### Sheets that contain sulfur: mean nearest-neighbour distance, interlayer binding energy and layer spacing

This section collects mean nearest-neighbour distance, interlayer binding energy and layer spacing for 13 sheets that contain sulfur. The values are results of PET-OMAD-S+D3(BJ) calculations carried out with UPET.

```
crystal	form	mean nearest-neighbour distance (Å)	binding energy of the two layers (J/m²)	layer spacing (Å)
GaS	turned 180°, S over a hollow	2.3169	0.434	7.4229
SiSeS	parallel, Se over Se	2.3511	0.512	5.7156
MoS2	parallel, S over S	2.3804	0.595	6.3883
WS2	turned 180°, S over S	2.3904	0.616	6.4562
MoSeS	turned 180°, Se over S	2.4228	0.604	6.5919
MoTeS	parallel, S over Te	2.4950	0.736	6.8003
WTeS	parallel, S over W	2.5045	1.055	6.2177
In2S3	turned 180°, S over In	2.5559	0.517	8.6244
SnS2	parallel, S over Sn	2.5585	0.470	5.6281
In2SeS	turned 180°, S over Se	2.5669	0.305	8.6791
ZrSeS	turned 180°, S over S	2.5741	0.641	5.7562
SnSeS	parallel, S over S	2.6151	0.504	5.6892
Bi2S3	parallel, S over a deeper S	2.7460	0.544	8.9451
```

For these crystals, knowing the interlayer binding energy says little about the layer spacing. Although SiSeS and In2S3 are very close in interlayer binding energy, at 0.512 J/m² and 0.517 J/m², their values of the layer spacing, 5.7156 Å and 8.6244 Å, are clearly apart. Among these crystals, WTeS has the highest interlayer binding energy (1.055 J/m²), while In2SeS has the lowest (0.305 J/m²).